Computed effective hole mass and band gap for crystals that contain phosphorus

The table collects PBEsol+D3 results from GPAW 26.7.0 for the effective hole mass and band gap of 9 crystals that contain phosphorus. We use crystal structures that were previously relaxed with r2SCAN. We take the mean atomic mass from the formula, so it does not depend on the calculations.

| crystal | mean atomic mass (u) | hole mass (mₑ) | band gap (eV) |
|---|---|---|---|
| Zn2PHO5 (P-1) | 26.97 | 2.98 | 3.356 |
| Al3BAsP3 (Pmm2) | 32.45 | 0.31 | 0.776 |
| Zn2PHS5 (P-1) | 35.89 | 1.23 | 2.178 |
| Al3InP4 (P-4m2) | 39.96 | 0.31 | 1.428 |
| AlGa2P3 (Cm) | 43.23 | 0.25 | 1.473 |
| Al3GaSbAs2P (Pm) | 56.66 | 0.25 | 0.442 |
| Al3GaSb2AsP (Pm) | 62.51 | 0.22 | 0.759 |
| Ga5As3P2 (Imm2) | 63.53 | 0.14 | 0.916 |
| Al3GaSb3P (Pm) | 68.37 | 0.20 | 0.378 |

With 2.98 mₑ, Zn2PHO5 tops the table in effective hole mass, and Ga5As3P2 comes last with 0.14 mₑ. The mean atomic mass and the effective hole mass run in opposite directions, with a higher mean atomic mass generally going with a smaller effective hole mass.

Compared with Al3BAsP3, Zn2PHS5 has a higher mean atomic mass (35.89 u against 32.45 u) but a larger effective hole mass (1.23 mₑ against 0.31 mₑ), contrary to the trend. The mean effective hole mass is 0.26 mₑ among the 6 crystals that contain aluminium and 1.45 mₑ among the others.

Calculations with PBEsol+D3 usually give band gaps below the measured values.